**Table of defect formation energy, maximum shift of a host atom and outward shift of the neighbours for point defects in crystals that contain silicon**

We calculate the defect formation energy, maximum shift of a host atom and outward shift of the neighbours of 9 point defects in crystals that contain silicon with MACE-MPA-0, using MACE, and collect the results in the table below.

<table>
<tr><th>crystal</th><th>crystal structure</th><th>defect</th><th>defect formation energy (eV)</th><th>max. shift of a host atom (Å)</th><th>mean outward shift of neighbours (Å)</th></tr>
<tr><td>SiGe</td><td>R3m</td><td>Ge-on-Si antisite (next to 1 Ge and 3 Si), +0.5% biaxial strain in the (0001) plane, cell of 32 atoms</td><td>0.0</td><td>0.0</td><td>0.038</td></tr>
<tr><td>Sc2AlSi2</td><td>P4/mbm</td><td>Si vacancy, cell of 29 atoms</td><td>1.6</td><td>0.1</td><td>-0.023</td></tr>
<tr><td>Si5Ge3</td><td>Pmm2</td><td>Si-on-Ge antisite (site 2 of 3), cell of 32 atoms</td><td>0.0</td><td>0.0</td><td>-0.040</td></tr>
<tr><td>Si3Ge3Sn2</td><td>P3m1</td><td>Si-on-Ge antisite (next to 4 Sn), cell of 32 atoms</td><td>0.2</td><td>0.1</td><td>-0.044</td></tr>
<tr><td>Zr2SiGeO8</td><td>Cmm2</td><td>O vacancy (site 4 of 4), cell of 23 atoms</td><td>4.5</td><td>0.7</td><td>-0.048</td></tr>
<tr><td>Si5GeSn2</td><td>Cmm2</td><td>Si-on-Sn antisite, cell of 32 atoms</td><td>-0.2</td><td>0.2</td><td>-0.179</td></tr>
<tr><td>Si11Ge</td><td>P3m1</td><td>Si vacancy (site 3 of 11), cell of 47 atoms</td><td>2.8</td><td>0.4</td><td>-0.226</td></tr>
<tr><td>Si2GeSn</td><td>Pmm2</td><td>Sn vacancy, +1.5% biaxial strain in the (001) plane, cell of 31 atoms</td><td>1.8</td><td>0.6</td><td>-0.467</td></tr>
<tr><td>Si3Ge</td><td>P3m1</td><td>Ge vacancy (site 3 of 4), cell of 47 atoms</td><td>2.2</td><td>2.2</td><td>-0.603</td></tr>
</table>

As the maximum shift of a host atom rises, the defect formation energy tends to rise too. The Si-on-Sn antisite in Si5GeSn2 does not fit this tendency: its maximum shift of a host atom is larger than that of the Ge-on-Si antisite in SiGe (0.2 Å against 0.0 Å), yet its defect formation energy is lower, -0.2 eV against 0.0 eV. Of all entries, the O vacancy in Zr2SiGeO8 shows the highest defect formation energy (4.5 eV) and the Si-on-Sn antisite in Si5GeSn2 the lowest (-0.2 eV).